**Computed Fermi velocities across crystals of three elements**

Calculations with CP2K at the PBE level have now been completed for 11 crystals of three elements, and the table gives their Fermi velocities. Relaxation of the structures had been done with PBEsol before this step. Only the mean atomic mass does not come from the calculations, since it follows directly from the formula.

```
crystal  structure  mean Fermi velocity (×10⁵ m/s)  mean atomic mass (u)
TaNbMo2     P4/mmm                            7.50                   116
HfMoC2      P4/mmm                            6.71                    75
WMoC          P3m1                            6.60                    97
NiPtSi       I-4m2                            5.65                    94
TaAlRu2     P4/mmm                            4.96                   103
ZrWN2        P-3m1                            3.95                    76
CrMoN2          Cm                            3.86                    44
VWC2          Pmm2                            3.02                    65
Nb2AsP       P-6m2                            2.99                    73
Ti2CuRh       P4mm                            2.60                    66
VZnNi         Imm2                            2.30                    58
```

Where the Fermi velocity is higher, the mean atomic mass is usually higher too. The trend does not hold for HfMoC2 and TaAlRu2. Although HfMoC2 has the higher Fermi velocity (6.71 ×10⁵ m/s against 4.96 ×10⁵ m/s), its mean atomic mass is lower: 75 u against 103 u. Averaged over the 4 crystals that contain molybdenum, the Fermi velocity is 6.17 ×10⁵ m/s, compared with 3.64 ×10⁵ m/s for all others. For Fermi velocity, the range runs from 2.30 ×10⁵ m/s for VZnNi up to 7.50 ×10⁵ m/s for TaNbMo2.